### A survey of band gap, density and mean nearest-neighbour distance in crystals that contain fluorine

The table below lists the band gap, density and mean nearest-neighbour distance of 9 crystals that contain fluorine, all calculated with LDA in VASP 6.6.1.

```
crystal          structure  band gap (eV)  density (g/cm³)  mean nearest-neighbour distance (Å)
NaSbF4                R-3m           3.66             4.56                                 2.25
La2CF                 R-3m           0.00             7.00                                 2.61
CaHfO2F2               R3m           5.43             6.89                                 2.12
NaF              rock salt           6.43             3.05                                 2.25
NbPF                 P-6m2           0.00             5.19                                 2.40
RbMgF3    cubic perovskite           7.51             4.39                                 2.15
LaYCF                  R3m           0.00             6.45                                 2.47
ScF3                  R-3c           6.31             2.69                                 1.99
BaCuTeF             P4/nmm           0.78             6.79                                 2.61
```

As a rule, crystals with a larger mean nearest-neighbour distance tend to have a smaller band gap, though the tendency is not strict. Compare NaF with CaHfO2F2. Although NaF has the larger mean nearest-neighbour distance (2.25 Å versus 2.12 Å), its band gap of 6.43 eV is larger than that of CaHfO2F2, which is 5.43 eV.

One should expect the volumes from LDA to be slightly smaller than measured ones. The densities are then slightly too high.